We computed densities with N12 in VASP for 9 crystals that contain molybdenum, and the table gives the results. The mean atomic mass column is not a result of the calculations but follows from the formula.

\begin{tabular}{lrrr}
\hline
crystal & structure & mean atomic mass (u) & density (g/cm³) \\
\hline
Ta2Mo3 & I4/mmm & 129.95 & 13.315 \\
Nb2Mo3 & I4/mmm & 94.73 & 9.683 \\
ZrWMoN3 & Imm2 & 68.84 & 10.402 \\
WMo3N4 & P-3m1 & 65.96 & 11.192 \\
TaMo3N4 & P-3m1 & 65.60 & 10.978 \\
VMo3N4 & P-3m1 & 49.35 & 8.704 \\
TiMo3N4 & P-3m1 & 48.97 & 8.441 \\
ZrCrMoN3 & Imm2 & 46.87 & 7.766 \\
ZrVMoN3 & Imm2 & 46.69 & 7.536 \\
\hline
\end{tabular}

Looking at the density, Ta2Mo3 sits at the top with 13.315 g/cm³, while ZrVMoN3 is at the bottom with 7.536 g/cm³. As a rule, crystals with a higher density here also have a higher mean atomic mass, though not every pair follows it.

The tendency does not hold for WMo3N4 and Nb2Mo3. The density is 11.192 g/cm³ for WMo3N4 and 9.683 g/cm³ for Nb2Mo3, while the mean atomic mass is 65.96 u and 94.73 u respectively, so the mean atomic mass of WMo3N4 is lower. Nb2Mo3 has heavier atoms than WMo3N4, yet it is less dense. That is because its atoms take up more room: 16.25 Å³ per atom compared with 9.79 Å³.